### Table of volume per atom and density for crystals of four elements

The volume per atom and density of 11 crystals of four elements are given in the table. All of them were obtained from calculations with PBE+D3(BJ) in VASP.

| crystal | volume per atom (Å³) | density (g/cm³) |
|---|---|---|
| ZrHfBr3Cl5 (P1) | 29.46 | 3.870 |
| ReSnTeS3 (P3m1) | 21.64 | 6.761 |
| GaInSeS (P-3m1) | 25.23 | 4.864 |
| ZrTiSn2Te8 (P2/m) | 29.55 | 6.543 |
| ZnSnTeSe (R3m) | 29.83 | 5.437 |
| Pt4Te4Se3S (P3m1) | 21.36 | 10.105 |
| VSnSe2S2 (C2/m) | 21.28 | 5.094 |
| W2Sn2Se5S3 (P3m1) | 21.15 | 7.172 |
| Ca2ZnCdO4 (P4/mmm) | 12.77 | 5.233 |
| TiReSe2S2 (Pm) | 18.90 | 6.680 |
| BeCdH2F2 (Cmmm) | 11.98 | 3.728 |

The density is highest for Pt4Te4Se3S (10.105 g/cm³) and lowest for BeCdH2F2 (3.728 g/cm³). Knowing the volume per atom of a crystal here tells you little about its density.

A useful rule: density equals mean atomic mass over volume per atom. If the mass is in u and the volume in Å³, the factor 1.6605 converts the result to g/cm³. The volume per atom is almost identical for ZrHfBr3Cl5 and ZrTiSn2Te8, at 29.46 Å³ and 29.55 Å³. Their density is not: 3.870 g/cm³ for ZrHfBr3Cl5 and 6.543 g/cm³ for ZrTiSn2Te8. Among the 4 crystals that contain tellurium, the density averages 7.212 g/cm³, while the other crystals average 5.234 g/cm³.